For 14 crystals of space group P-4m2, we worked out the longitudinal speed of sound and Young's modulus. The method was PBE, and the program was the unnamed code. The table shows the values.

\begin{tabular}{lrr}
\hline
crystal & longitudinal speed of sound (km/s) & Young's modulus (GPa) \\
\hline
InAuSb2 & 2.773 & 19 \\
CuHgTeS & 3.127 & 31 \\
MgMnTe2 & 3.478 & 32 \\
CdHgTeS & 3.074 & 36 \\
MgMnSe2 & 4.170 & 41 \\
MgMnS2 & 5.439 & 50 \\
Sr3CaHg2Sn2 & 3.234 & 57 \\
SrCa3Hg2Sn2 & 3.448 & 63 \\
SiGe2Sn & 4.806 & 95 \\
Li2Zn2AsP & 5.363 & 108 \\
Al2AsP & 6.649 & 109 \\
Ga2AsP & 5.321 & 112 \\
TaSiC2 & 5.957 & 167 \\
GaInN2 & 6.112 & 184 \\
\hline
\end{tabular}

Of all the crystals, GaInN2 has the highest Young's modulus (184 GPa). InAuSb2 has the lowest Young's modulus (19 GPa). The longitudinal speed of sound and the Young's modulus tend to rise together. A crystal with a higher longitudinal speed of sound usually has a higher Young's modulus too.

Compare MgMnS2 with SiGe2Sn. The longitudinal speed of sound is higher for MgMnS2 (5.439 km/s) than for SiGe2Sn (4.806 km/s). But the Young's modulus of MgMnS2 (50 GPa) is lower than that of SiGe2Sn (95 GPa). We can follow one element down its group: MgMnS2 50 GPa, MgMnSe2 41 GPa, MgMnTe2 32 GPa. The Young's modulus drops from each crystal to the next. 3 crystals in the table contain tellurium. Their mean Young's modulus is 33 GPa. The other crystals have a mean Young's modulus of 91 GPa. Calculations of this kind do not tell us if each crystal can be made. Some of these crystals are only known on paper.